### Band gap and formation energy of crystals that contain lithium

Each row is one of 7 crystals that contain lithium. The columns give the band gap and formation energy. These were calculated in VASP with PBEsol.

| crystal | band gap (eV) | formation energy (eV/atom) |
|---|---|---|
| Li4MoH4 (I4/m) | 0.0 | −0.14 |
| NaLiTe2 (P3m1) | 0.0 | −0.64 |
| SrLi2TaNbO7 (I4mm) | 1.6 | −2.84 |
| LiAu8 (I4/mmm) | 0.0 | −0.16 |
| NaLiS2 (P-6m2) | 1.1 | −0.87 |
| Ba2NaCa4LiN2 (Amm2) | 0.0 | −0.42 |
| LiZrC4 (P-1) | 0.0 | 0.34 |

Crystals with a higher formation energy mostly have a smaller band gap. The formation energy ranges from −2.84 eV/atom for SrLi2TaNbO7 to 0.34 eV/atom for LiZrC4.

PBEsol usually gives band gaps smaller than those measured.